We calculated volume per atom, elastic constant C11 and elastic constant C44 for 12 crystals that contain copper. The method was PBEsol, and the program was the unnamed code.

| crystal | volume per atom (Å³) | C11 (GPa) | C44 (GPa) |
|---|---|---|---|
| Ba2CuO2F (R-3m) | 21.05 | 82 | 13.29 |
| MgCu2SiSe4 (I-42m) | 21.56 | 91 | 33.20 |
| MgCu3Se2S2 (P3m1) | 19.54 | 97 | 11.21 |
| TiCdCu2S4 (I-42m) | 19.50 | 100 | 20.73 |
| InCu2Au (P-3m1) | 15.76 | 121 | 49.86 |
| TiAlCu (I4mm) | 14.08 | 183 | 111.85 |
| Zr3Al3Cu2Pd (P-62m) | 16.58 | 220 | 99.05 |
| AlCoCu (I4mm) | 11.52 | 240 | 132.72 |
| AlGaCu2O4 (R-3m) | 10.40 | 269 | 34.98 |
| AlCuIrRu (P4mm) | 12.98 | 347 | 183.11 |
| AlCu2Mo3 (P4/mmm) | 13.86 | 348 | 120.56 |
| HfCuN2 (I4_1/amd) | 11.24 | 453 | 70.11 |

Sorting by the elastic constant C11 roughly sorts the crystals by the volume per atom in reverse. The tendency does not hold for AlCu2Mo3 and AlCoCu. AlCu2Mo3 has a higher elastic constant C11 (348 GPa vs. 240 GPa). Its volume per atom is nonetheless larger (13.86 Å³ vs. 11.52 Å³).

The largest volume per atom belongs to MgCu2SiSe4. The smallest belongs to AlGaCu2O4. The mean volume per atom is 13.24 Å³ among the 6 crystals that contain aluminium. It is 18.11 Å³ among the others. Calculations of this kind do not show whether all of these crystals can be made. Some exist only on paper.